Calculated with PET-OMat-S in UPET 0.3.1, the surface energy and mean nearest-neighbour distance of 14 films with (110) faces are collected in the table below.

| crystal | crystal structure | film | surface energy (J/m²) | mean nearest-neighbour distance (Å) |
|---|---|---|---|---|
| SrZn2N2(110) | P2/m | 10.2 Å | 0.06 | 2.063 |
| HfC(110) | rock salt | 6.5 Å | 3.28 | 2.165 |
| TiVFe2(110) | P4/mmm | 4.1 Å | 2.32 | 2.319 |
| Cr3Si(110) | Fm-3m | 4.0 Å | 2.30 | 2.415 |
| V2RuMo(110) | Heusler | 4.2 Å | 2.56 | 2.460 |
| Ta2CoRu(110) | P4/mmm | 4.3 Å | 2.01 | 2.471 |
| ZrCo2Sn(110) | Heusler | 4.4 Å | 1.38 | 2.474 |
| Al2Cu(110) | antifluorite | 4.1 Å | 1.22 | 2.479 |
| FeNi(110) | P4/mmm | 10.5 Å | 2.48 | 2.483 |
| La2Ni3(110) | Cmce | 4.4 Å | 0.69 | 2.510 |
| Mn2WSn(110) | Heusler | 8.6 Å | 1.66 | 2.557 |
| AlRu2Mo(110) | Heusler | 8.6 Å | 2.16 | 2.564 |
| TiRu(110) | CsCl type | 6.5 Å | 2.54 | 2.621 |
| KCl(110) | CsCl type | 8.1 Å | 0.18 | 3.291 |

In these data, mean nearest-neighbour distance and surface energy do not appear to be related in any clear way. Of all entries, KCl(110) has the largest mean nearest-neighbour distance, at 3.291 Å, and SrZn2N2(110) the smallest, at 2.063 Å.